Listed here are band gap and electron affinity for 13 sheets that contain iodine. The values were obtained from calculations with r2SCAN+D3(BJ) in VASP.

| crystal | form | band gap (eV) | electron affinity (eV) |
|---|---|---|---|
| Mg3ICl5 | 2 layers | 5.7 | 1.8 |
| MgI2 | 4 layers | 4.2 | 2.5 |
| LaI3 | 2 layers | 3.5 | 3.6 |
| YSbI6 | 2 layers | 2.9 | 3.5 |
| PbI2 | parallel, I over I | 2.8 | 3.7 |
| CdI2 | 4 layers | 2.8 | 3.8 |
| MgZnI4 | single layer | 2.5 | 4.0 |
| SbI3 | 2 layers | 2.4 | 3.9 |
| SbAsI6 | single layer | 2.3 | 3.9 |
| CuI | 5 layers | 2.2 | 2.6 |
| BiSbS2I2 | 2 layers | 1.9 | 3.9 |
| HgI2 | 5 layers | 1.6 | 4.7 |
| SnPbI6 | 2 layers | 1.1 | 5.3 |

The electron affinity is largest for SnPbI6 and smallest for Mg3ICl5, with values of 5.3 eV and 1.8 eV respectively. Crystals with a larger band gap mostly have a smaller electron affinity. One exception is given by CdI2 and CuI, with values of band gap of 2.8 eV and 2.2 eV and values of electron affinity of 3.8 eV and 2.6 eV. Here the crystal with the larger band gap, CdI2, has the larger electron affinity. Among the listed crystals, 3 contain magnesium. Their mean electron affinity is 2.8 eV, compared with 3.9 eV for the rest.